### Computed ionisation energy and electron affinity of films that contain scandium

What you see in the table are the ionisation energy and electron affinity of 8 films that contain scandium, calculated with r2SCAN using VASP. One thing to keep in mind is that the structures were relaxed with PBE before these calculations were done.

| crystal | crystal structure | film | ionisation energy (eV) | electron affinity (eV) |
|---|---|---|---|---|
| YScN2(110) | P4/mmm | 11.8 Å | 3.344 | 2.880 |
| ScN(110) | rock salt | 8.0 Å | 3.168 | 3.051 |
| ScTlS2(11-20) | P6_3/mmc | 3.8 Å | 6.056 | 3.069 |
| Sc3Al2InN6(11-20) | – | 9 Å, In at the surface | 3.871 | 3.196 |
| Sc3In2N5(110) | I4/mmm | 9.2 Å | 4.276 | 3.273 |
| ScInN2(11-20) | R-3m | 9.9 Å | 4.397 | 3.762 |
| Sc2GeTe2Se2(100) | Imm2 | 8.6 Å | 4.728 | 4.036 |
| ScNbO4(001) | I4_1/a | 8.0 Å | 7.912 | 4.268 |

The ionisation energy is highest for ScNbO4(001) (7.912 eV) and lowest for ScN(110) (3.168 eV). In general, a higher ionisation energy comes with a larger electron affinity in this table, with some exceptions.

One pair that breaks the pattern is ScTlS2(11-20) and Sc3In2N5(110). The ionisation energy of ScTlS2(11-20) is 6.056 eV and that of Sc3In2N5(110) is 4.276 eV, yet the electron affinity of ScTlS2(11-20), 3.069 eV, is smaller than the 3.273 eV of Sc3In2N5(110). The 5 crystals that contain nitrogen have a mean ionisation energy of 3.811 eV. For the rest, the mean is 6.232 eV.